## Calculated distance to the site's neighbours, density of states near the Fermi level and change in volume per atom for point defects in crystals that contain tin

The table lists distance to the site's neighbours, density of states near the Fermi level and change in volume per atom for 11 point defects in crystals that contain tin. All values were calculated with r2SCAN in the unnamed plane-wave code.

```
crystal     crystal structure                      defect  mean distance to neighbours (Å)  DOS within 0.4 eV of the Fermi level (states/eV per atom)  change in volume (%)
ScAgSn                  P-62m                    16.7% Pb                            3.229                                                       0.51                   4.6
Au2PdSn3                 R-3c  Ag-doped, cell of 24 atoms                            2.878                                                       0.34                   1.4
Si4Sn3                    R3m                    4.17% Al                            2.556                                                       0.13                   0.5
Y2Al3SiSn                  Cm  In-doped, cell of 28 atoms                            2.941                                                       0.31                   0.0
Sn5Se7                   C2/m                    6.67% Bi                            2.784                                                       0.29                  -0.4
Cu5Au3Sn8                P2/m                    6.25% Ga                            2.685                                                       0.32                  -1.2
Ti5Sn3               P6_3/mcm  Ge-doped, cell of 32 atoms                            2.825                                                       0.81                  -1.2
Si5Ge3SnC3                 Cm   P-doped, cell of 24 atoms                            2.289                                                       0.14                  -1.4
Cu3Sn                P6_3/mmc  Ge-doped, cell of 24 atoms                            2.649                                                       0.27                  -1.8
GeSn2C                     Cm   B-doped, cell of 36 atoms                            1.613                                                       0.09                  -3.8
Sn                    diamond                    12.5% Fe                            2.650                                                       0.43                  -5.7
```

The largest change in volume per atom in the table belongs to ScAgSn with 16.7% Pb. The smallest belongs to Sn with 12.5% Fe. There is a tendency here. A larger change in volume per atom mostly means a larger distance to the site's neighbours. The tendency does not hold for Si4Sn3 with 4.17% Al and Ge-doped Ti5Sn3. The change in volume per atom is 0.5 % for Si4Sn3 with 4.17% Al and -1.2 % for Ge-doped Ti5Sn3. The distance to the site's neighbours is 2.556 Å for Si4Sn3 with 4.17% Al and 2.825 Å for Ge-doped Ti5Sn3, so smaller for Si4Sn3 with 4.17% Al.